Below are the maximum gap near the Fermi level and maximum atomic spin moment of 10 point defects in crystals that contain hafnium. All values were calculated with HSE06@PBE using GPAW. For the geometry, we relied on structures relaxed earlier with r2SCAN.

```
crystal   crystal structure                                      defect  max. gap near the Fermi level (eV)  max. spin moment of an atom (μB)
HfSiC2                  R3m                  La-doped, cell of 28 atoms                               1.196                               0.2
HfSi5N8                 I-4  N vacancy (next to 2 Si), cell of 27 atoms                               1.282                               0.1
Mg2Hf3O8             P6_3mc                Hf vacancy, cell of 25 atoms                               3.584                               0.4
HfS2                  I-42d                                      25% Al                               1.935                               0.2
HfSnO4               Pmn2_1                                     12.5% N                               2.017                               0.3
HfO2               I4_1/amd                Hf vacancy, cell of 29 atoms                               3.780                               0.4
Hf2N2O               I4/mmm            N interstitial, cell of 26 atoms                               2.000                               0.2
ZrHfO4               I4_1/a                                     12.5% N                               2.142                               0.3
Zr3HfO8                Pmm2                                     12.5% N                               2.549                               0.3
SrHfO3                 Cmcm                                     4.17% N                               2.735                               0.2
```

The maximum gap near the Fermi level ranges from 1.196 eV for La-doped HfSiC2 up to 3.780 eV for the Hf vacancy in HfO2. As a rough rule here, the larger the maximum atomic spin moment, the larger the maximum gap near the Fermi level. HfSnO4 with 12.5% N and SrHfO3 with 4.17% N go against this. The maximum atomic spin moment of HfSnO4 with 12.5% N is larger (0.3 μB versus 0.2 μB), but its maximum gap near the Fermi level, 2.017 eV, is smaller than the 2.735 eV of SrHfO3 with 4.17% N. For the 7 crystals that contain oxygen, the maximum gap near the Fermi level comes to 2.687 eV on average, against 1.471 eV for the remaining ones.